Comparing Debye temperature and density across crystals of two elements

We use UPET with PET-MAD-S 1.6 to calculate the Debye temperature and density of 13 crystals of two elements. The table shows the results.

| crystal | structure | elastic Debye temperature (K) | density (g/cm³) |
|---|---|---|---|
| Ag2Pt3 | C2/m | 208 | 16.5 |
| GeS | rock salt | 351 | 4.4 |
| SiGe5 | P-3m1 | 336 | 4.8 |
| Mg5Al2 | C2/m | 425 | 2.0 |
| Si5Sn | P3m1 | 437 | 3.2 |
| BAs | zinc blende | 655 | 5.2 |
| Th3Y | Cu3Au type | 158 | 10.3 |
| Al3Rh | Cu3Au type | 473 | 5.4 |
| Au3Pt | Cu3Au type | 170 | 19.0 |
| LuPd3 | Cu3Au type | 272 | 12.3 |
| Ge3Sn2 | Cm | 248 | 5.4 |
| NbW3 | Ama2 | 333 | 16.0 |
| TiAg3 | Imm2 | 242 | 9.1 |

The density ranges from 2.0 g/cm³ for Mg5Al2 up to 19.0 g/cm³ for Au3Pt. Most crystals follow one pattern here: the higher the Debye temperature, the lower the density. Compared with Mg5Al2, BAs goes against the trend. It has a higher Debye temperature, 655 K instead of 425 K, and still its density of 5.2 g/cm³ is higher than the 2.0 g/cm³ of Mg5Al2. With a Debye temperature of 336 K for SiGe5 and 333 K for NbW3, the two crystals are almost equal in this respect, yet the density is 4.8 g/cm³ for SiGe5 and 16.0 g/cm³ for NbW3.